Computed effective electron mass and density for crystals that contain lead

Here we look at 13 crystals that contain lead. For each one, the effective electron mass and density were computed with PBE, using VASP 6.6.1, and the results are collected in the table.

| crystal | electron mass (mₑ) | density (g/cm³) |
|---|---|---|
| Cs7RbPb2Cl12 (R32) | 1.36 | 3.534 |
| WMoPb4O10 (Cm) | 1.23 | 7.041 |
| MgPb2F6 (P-3m1) | 0.76 | 6.521 |
| GePbCl4 (Pmn2_1) | 0.72 | 3.636 |
| CaZrTiPbO6 (F-43m) | 0.68 | 6.057 |
| SrZrSnPbO6 (Pm) | 0.44 | 6.891 |
| BaZrSnPbO6 (P4mm) | 0.44 | 7.337 |
| Sr2TiPbO6 (Fm-3m) | 0.37 | 6.306 |
| Sr3Ti2PbO9 (P4/mmm) | 0.30 | 5.858 |
| Li4PbSe2I2 (P4/mmm) | 0.27 | 4.215 |
| Tl2SnPbICl5 (Pmmm) | 0.26 | 4.484 |
| CdPbTe2 (R3m) | 0.22 | 5.671 |
| Ge3Pb2C5 (C2) | 0.10 | 7.908 |

The highest density belongs to Ge3Pb2C5 (7.908 g/cm³), the lowest to Cs7RbPb2Cl12 (3.534 g/cm³). Knowing the density of a crystal in this table tells you little about its effective electron mass. The 3 crystals that contain chlorine have a mean density of 3.885 g/cm³. For the others the mean is 6.380 g/cm³.